Calculated change in volume per atom and distance to the site's neighbours of point defects in crystals that contain tellurium

The table lists change in volume per atom and distance to the site's neighbours for 15 point defects in crystals that contain tellurium. All values were obtained from MACE-MPA-0+D3(BJ) calculations in MACE.

| crystal | crystal structure | defect | change in volume (%) | mean distance to neighbours (Å) |
|---|---|---|---|---|
| Bi3TeSe2 | P3m1 | 25% Cl | 0.982 | 2.9604 |
| CdTe | zinc blende | Bi-doped, cell of 32 atoms | 0.456 | 2.8225 |
| Mo2TeSe3 | P3m1 | 5.56% Cl | 0.001 | 2.5312 |
| GaInTeSe | P-6m2 | Bi-doped, cell of 32 atoms | -0.074 | 2.8968 |
| GaInTe2 | P-6m2 | Cd-doped, cell of 32 atoms | -0.228 | 2.8202 |
| Cd3TeSeS | Cm | Sb-doped, cell of 24 atoms | -0.275 | 2.7520 |
| ZnTe | zinc blende | Ir-doped, cell of 32 atoms | -0.406 | 2.5974 |
| Sb2Te2S | R3m | 7.14% As | -0.648 | 2.7271 |
| GaIn3Te2Se2 | P3m1 | 12.5% I | -0.655 | 2.9390 |
| Ga3InTe4 | P3m1 | 6.25% Cl, +2% biaxial strain in the (0001) plane | -0.876 | 2.5919 |
| GaIn3TeSe3 | P3m1 | 16.7% As | -1.004 | 2.6264 |
| Bi2Te3 | R-3m | 25% Pb | -1.164 | 3.2066 |
| W4Te3Se5 | Cm | 10% P | -1.210 | 2.4010 |
| Mo2TeSe2S | P3m1 | As-doped, cell of 36 atoms | -1.272 | 2.5623 |
| Bi2TeI | R-3m | 25% Pb, −1.6% biaxial strain in the (0001) plane | -1.402 | 3.2758 |

We find the smallest distance to the site's neighbours for W4Te3Se5 with 10% P, 2.4010 Å, and the largest for Bi2TeI with 25% Pb, 3.2758 Å. The tabulated values show no consistent link between change in volume per atom and distance to the site's neighbours. The 3 crystals that contain bismuth have a mean distance to the site's neighbours of 3.1476 Å, the others 2.6890 Å.